Fermi velocity, maximum atomic spin moment and degree of spin polarisation near the Fermi level of crystals of two elements from calculation

Using Quantum ESPRESSO 7.5 with PBEsol, we calculated the Fermi velocity, maximum atomic spin moment and degree of spin polarisation near the Fermi level of 9 crystals of two elements, and the results are collected in the table. Unlike the other columns, the mean atomic mass comes directly from the formula, not from calculation.

| crystal | structure | mean Fermi velocity (×10⁵ m/s) | max. spin moment of an atom (μB) | degree of spin polarisation (%) | mean atomic mass (u) |
|---|---|---|---|---|---|
| FeNi | Pmma | 3.136 | 2.58 | 59.48 | 57.3 |
| CoNi3 | Cmmm | 2.531 | 1.75 | 77.40 | 58.8 |
| CoCu2 | CdI2 type | 3.916 | 1.63 | 58.28 | 62.0 |
| ZnCo | WC type | 2.723 | 1.44 | 64.72 | 62.2 |
| Co3Ag | P-6m2 | 2.850 | 1.74 | 68.58 | 71.2 |
| NbCo | WC type | 3.222 | 0.70 | 11.75 | 75.9 |
| Fe3Pt | R-3m | 3.085 | 2.76 | 58.45 | 90.7 |
| Ni3Pt | Pmmm | 2.350 | 0.73 | 71.35 | 92.8 |
| Ni2Pt | P-3m1 | 2.894 | 0.79 | 76.24 | 104.2 |

Among all entries, CoCu2 shows the highest Fermi velocity (3.916 ×10⁵ m/s) and Ni3Pt the lowest (2.350 ×10⁵ m/s). Crystals with a higher Fermi velocity mostly have a lower degree of spin polarisation near the Fermi level, though there are exceptions. Consider Ni2Pt and ZnCo. Although the Fermi velocity of Ni2Pt is higher (2.894 ×10⁵ m/s against 2.723 ×10⁵ m/s), its degree of spin polarisation near the Fermi level is higher: 76.24 % against 64.72 %. Mean Fermi velocity: 2.728 ×10⁵ m/s for the 4 crystals that contain nickel, 3.159 ×10⁵ m/s for the others.